# Point defects in crystals that contain oxygen compared by change in volume per atom and maximum atomic spin moment

Calculations with PBE, run in VASP, provide the change in volume per atom and maximum atomic spin moment of the 12 point defects in crystals that contain oxygen in the table below.

```
crystal    crystal structure                                             defect  change in volume (%)  max. spin moment of an atom (μB)
La2Zr2O7               Fd-3m                         Cl-doped, cell of 44 atoms                   4.1                             0.142
SiGeO4                  P2_1                         Ga-doped, cell of 24 atoms                   3.3                             0.176
ZnCdO2                   R3m                          P-doped, cell of 28 atoms                   3.3                             0.267
Ba2LaSbO6                R-3                          P-doped, cell of 40 atoms                   3.3                             0.303
MgSiO3                  C2/m                         Ag-doped, cell of 30 atoms                   3.0                             0.395
AlInCu2O4               C2/m                                             25% Pd                   1.1                             0.395
MgZnO2                  P3m1  5.56% N, +2.4% biaxial strain in the (0001) plane                  -0.1                             0.450
Zn3Ga2O6                 R3m                                            16.7% N                   0.9                             0.542
AlGaO3                    Cm                          N-doped, cell of 30 atoms                   0.8                             0.546
SnSiO4                  Cmmm     12.5% N, +3% biaxial strain in the (010) plane                   0.7                             0.592
Li2TaNbO6                 R3                         Pt-doped, cell of 40 atoms                   2.2                             0.743
BaTiO3                  Amm2                         Fe-doped, cell of 30 atoms                  -0.4                             3.050
```

As a rule, the maximum atomic spin moment is smaller where the change in volume per atom is larger. Pt-doped Li2TaNbO6 runs against this tendency: its change in volume per atom is larger than that of MgZnO2 with 5.56% N (2.2 % against -0.1 %), yet its maximum atomic spin moment is larger (0.743 μB against 0.450 μB). Of all entries, Fe-doped BaTiO3 has the largest maximum atomic spin moment, at 3.050 μB, and Cl-doped La2Zr2O7 the smallest maximum atomic spin moment, at 0.142 μB.